### Calculated minimum direct gap and density of crystals of three elements

For 17 crystals of three elements, the table gives minimum direct gap and density. The values come from PBEsol calculations that I run in the unnamed plane-wave code.

| crystal | structure | minimum direct gap (eV) | density (g/cm³) |
|---|---|---|---|
| Mg2SnO4 | P-3m1 | 2.058 | 4.55 |
| HfSn2N4 | Pm | 0.753 | 6.95 |
| ZrSi3O8 | P3m1 | 4.648 | 2.11 |
| W3SeO12 | Pmm2 | 1.058 | 6.39 |
| ZrSi2O6 | C222 | 5.290 | 2.62 |
| MgCd3Te4 | R3m | 0.929 | 5.33 |
| CdSn5O6 | Cm | 0.905 | 6.65 |
| CaTiN2 | P3m1 | 2.090 | 3.87 |
| SiC2N4 | Pn-3m | 4.237 | 1.21 |
| Al5InSb6 | Pmm2 | 1.033 | 4.52 |
| MgZn2Te3 | P6_3mc | 1.329 | 5.02 |
| ZrTi3O8 | Pmm2 | 2.960 | 4.65 |
| Na2IF | R-3m | 1.750 | 3.62 |
| AlGa3P4 | Cm | 1.393 | 3.70 |
| NaBiO3 | R-3 | 1.405 | 6.41 |
| Li7SbO6 | R3 | 3.864 | 3.42 |
| CaSnO2 | P4mm | 1.807 | 4.53 |

- ZrSi2O6 has the largest minimum direct gap in the table, 5.290 eV, and HfSn2N4 the smallest, 0.753 eV.
- As a rule, though not a strict one, a crystal with a higher density has a smaller minimum direct gap.
- Against this tendency, ZrTi3O8 has a higher density than AlGa3P4 (4.65 g/cm³ against 3.70 g/cm³) and yet a larger minimum direct gap (2.960 eV against 1.393 eV).
- Another exception comes from NaBiO3 and Al5InSb6. The density of NaBiO3 is higher, at 6.41 g/cm³ compared with 4.52 g/cm³ for Al5InSb6, but NaBiO3 still shows a minimum direct gap of 1.405 eV, which is larger than the 1.033 eV of Al5InSb6.
- Of the crystals in the table, 3 contain silicon. Their mean minimum direct gap is 4.725 eV, against 1.667 eV for the others.